## The band gap and mean nearest-neighbour distance of crystals of space group Fm-3m from calculation

I calculated the band gap and mean nearest-neighbour distance of 16 crystals of space group Fm-3m with PBE, using VASP 6.6.1, and collect the results in the table below.

| crystal | band gap (eV) | mean nearest-neighbour distance (Å) |
|---|---|---|
| Cs2NaYF6 | 6.887 | 2.425 |
| Rb2NaYF6 | 6.492 | 2.392 |
| Cs2GaTlF6 | 4.759 | 2.298 |
| KNaZn2F6 | 3.428 | 2.218 |
| K3ScI6 | 2.343 | 3.237 |
| Ba2NaLiH6 | 2.111 | 2.175 |
| Ba2TaSbO6 | 1.855 | 2.239 |
| KTlF3 | 1.751 | 2.477 |
| Cs3As | 0.522 | 3.897 |
| Cs3Bi | 0.194 | 4.121 |
| RbW3 | 0.000 | 2.883 |
| PrCd3 | 0.000 | 3.188 |
| NaAu3 | 0.000 | 2.903 |
| Ga8PN7 | 0.000 | 2.172 |
| Fe8CN | 0.000 | 2.050 |
| FeNi6Pt | 0.000 | 2.549 |

The mean nearest-neighbour distance ranges from 2.050 Å for Fe8CN to 4.121 Å for Cs3Bi. I see no systematic connection between the mean nearest-neighbour distance and the band gap in these data. Whether all of these crystals can be prepared is not addressed by calculations of this type, and several of them have so far been proposed only on paper.